Calculated band gap and effective hole mass of crystals that contain lead

Each row of the table corresponds to one of 9 crystals that contain lead and gives its band gap and effective hole mass. The values were calculated with WC using SIESTA. Structural relaxation was done in a separate, earlier step with r2SCAN, and the values here were computed on the resulting structures.

```
crystal,structure,band gap (eV),hole mass (mₑ)
CaHf2PbO6,I-42m,3.330,1.335
CaZr2PbO6,I-42m,3.231,1.335
Mg4PbSe2S3,I4mm,1.004,0.904
ScNbPb2O6,Amm2,2.733,0.596
PbZrO3,Amm2,2.571,0.590
HfPbO3,Amm2,2.565,0.569
PbTiO3,Amm2,1.945,0.463
NbRhPb,half-Heusler,0.748,0.417
SiPbO3,Amm2,1.308,0.338
```

Of all entries, CaHf2PbO6 has the largest band gap, at 3.330 eV, while NbRhPb has the smallest band gap, at 0.748 eV. Looking at the effective hole mass and the band gap side by side, the two tend to increase together: a larger effective hole mass mostly comes with a larger band gap. Set against HfPbO3, Mg4PbSe2S3 breaks the pattern: with 0.904 mₑ its effective hole mass is larger than the 0.569 mₑ of HfPbO3, but with 1.004 eV its band gap is smaller than the 2.565 eV of HfPbO3.